### Table of band gap, density of states near the Fermi level and formation energy for crystals that contain phosphorus

All entries in the table come from r2SCAN calculations in VASP and give the band gap, density of states near the Fermi level and formation energy of 12 crystals that contain phosphorus.

\begin{tabular}{lrrr}
\hline
crystal & band gap (eV) & DOS within 0.2 eV of the Fermi level (states/eV per atom) & formation energy (eV/atom) \\
\hline
Nb4AsP3 (C2) & 0.000 & 0.1 & -1.02 \\
Cd3P2 (P-3m1) & 0.000 & 0.1 & -0.04 \\
In4Sb2PN (R3m) & 0.000 & 0.1 & 0.02 \\
Cs2CuPBr6 (P4/mmm) & 0.000 & 0.2 & -1.12 \\
TaNb2WP4 (Amm2) & 0.000 & 0.3 & -0.92 \\
GaInP2 (P4/mmm) & 0.000 & 0.3 & 0.27 \\
YInP2 (P4/mmm) & 0.000 & 0.3 & -0.90 \\
LiCd2P2 (I4/mmm) & 0.000 & 0.4 & -0.04 \\
SrPd2AsP (I4mm) & 0.000 & 0.4 & -0.87 \\
TaRe2WP4 (Amm2) & 0.000 & 0.4 & -0.42 \\
Zn3TlAs2P (P-6m2) & 0.000 & 0.4 & -0.09 \\
Mg4PbAs2P2 (P4/mmm) & 0.000 & 0.6 & -0.34 \\
\hline
\end{tabular}

The formation energy is highest for GaInP2, at 0.27 eV/atom, and lowest for Cs2CuPBr6, at -1.12 eV/atom. Compared across the table, formation energy and density of states near the Fermi level follow no evident pattern.